We calculate the elastic constant C11 and shear modulus of 14 crystals of space group R3m with Stillinger-Weber, using LAMMPS, and collect the results in the table below.

```
crystal      C11 (GPa)  shear modulus (GPa)
ZnCd4Te5            76                19.96
HgZnTe2             78                17.08
Zn4CdTe5            83                20.39
Cd5Te2SeS2          84                26.68
Zn2Cd3Te3S2         89                23.99
Cd2TeSe             82                24.30
Zn2Cd2HgS5         133                35.19
Cd2Hg2Te3Se         71                18.15
Zn5Te3S2           161                34.05
Zn4CdS5            122                29.29
Zn5Te2Se2S         155                35.42
Cd4Te2SeS           82                25.10
ZnHgSe2            101                22.44
Zn4HgSe2S3         110                27.93
```

Sorting by elastic constant C11, we find that the shear modulus mostly rises along with it. A case that does not fit is the comparison of ZnHgSe2 (elastic constant C11 101 GPa, shear modulus 22.44 GPa) with Cd4Te2SeS (elastic constant C11 82 GPa, shear modulus 25.10 GPa), where the higher elastic constant C11 is accompanied by a lower shear modulus. Grouping the 8 crystals that contain sulfur gives a mean shear modulus of 29.71 GPa. Outside this group the mean is 20.39 GPa. The shear modulus is highest for Zn5Te2Se2S, at 35.42 GPa, and lowest for HgZnTe2, at 17.08 GPa.